The table lists 14 crystals that contain vanadium with their bulk modulus, longitudinal speed of sound and formation energy, all calculated with r2SCAN in the unnamed code.

| crystal | bulk modulus (GPa) | longitudinal speed of sound (km/s) | formation energy (eV/atom) |
|---|---|---|---|
| VFeBi (half-Heusler) | 153 | 4.4 | 0.34 |
| BiVO4 (P4/nbm) | 136 | 5.3 | −2.06 |
| V6SnSb (Pm-3) | 181 | 5.9 | −0.20 |
| Nb5VNi2 (P-4m2) | 193 | 6.0 | −0.06 |
| V6SiSn (Pm-3) | 187 | 6.2 | −0.28 |
| V2Mo (cubic Laves) | 226 | 6.6 | 0.00 |
| NbV5CoRh (Pmm2) | 223 | 6.8 | −0.20 |
| Ta2VN3 (P-6m2) | 350 | 7.4 | −1.29 |
| TaVB4 (Pmma) | 303 | 8.2 | −0.70 |
| TaNbV2C4 (P4/mmm) | 315 | 8.4 | −0.59 |
| Li2NbVO6 (R-3) | 156 | 8.4 | −2.57 |
| V4N3O (Pm-3m) | 320 | 8.8 | −1.29 |
| TaV2B6 (R-3m) | 299 | 8.9 | −0.72 |
| ZrTiVN3 (P3m1) | 283 | 8.9 | −1.62 |

On the whole, the longitudinal speed of sound rises with the bulk modulus: where the bulk modulus is higher, the longitudinal speed of sound tends to be higher too. One case against the tendency: Ta2VN3 has a bulk modulus of 350 GPa and ZrTiVN3 one of 283 GPa, but the longitudinal speed of sound of Ta2VN3 (7.4 km/s) is lower than that of ZrTiVN3 (8.9 km/s).